Calculated values of the elastic constant C11, elastic constant C13, shear modulus and Grüneisen parameter are given below for 8 crystals of space group P-4m2. They were obtained with PET-OMAD-S, using UPET 0.3.1.

| crystal | C11 (GPa) | C13 (GPa) | shear modulus (GPa) | Grüneisen parameter at 300 K |
|---|---|---|---|---|
| GaIn3N4 | 234.51 | 118.8 | 57 | 0.8 |
| Si3Ge | 154.24 | 59.0 | 48 | 0.4 |
| AlGa3P4 | 147.05 | 59.5 | 44 | 0.6 |
| GaBSb2 | 125.17 | 50.8 | 38 | 0.7 |
| Ge3Sn | 97.78 | 41.7 | 29 | 0.7 |
| AlIn3As4 | 95.54 | 44.3 | 26 | 0.7 |
| AlIn3Sb4 | 74.78 | 35.2 | 21 | 0.5 |
| ZnCd2HgTe4 | 65.06 | 36.5 | 15 | 0.5 |

Without a single exception, the sequence of the crystals by the elastic constant C11 is the same as their sequence by the shear modulus. The values of the shear modulus extend from 15 GPa, obtained for ZnCd2HgTe4, up to 57 GPa, obtained for GaIn3N4. The 3 crystals that contain gallium have a mean shear modulus of 46 GPa, while the mean for the remaining crystals is 28 GPa.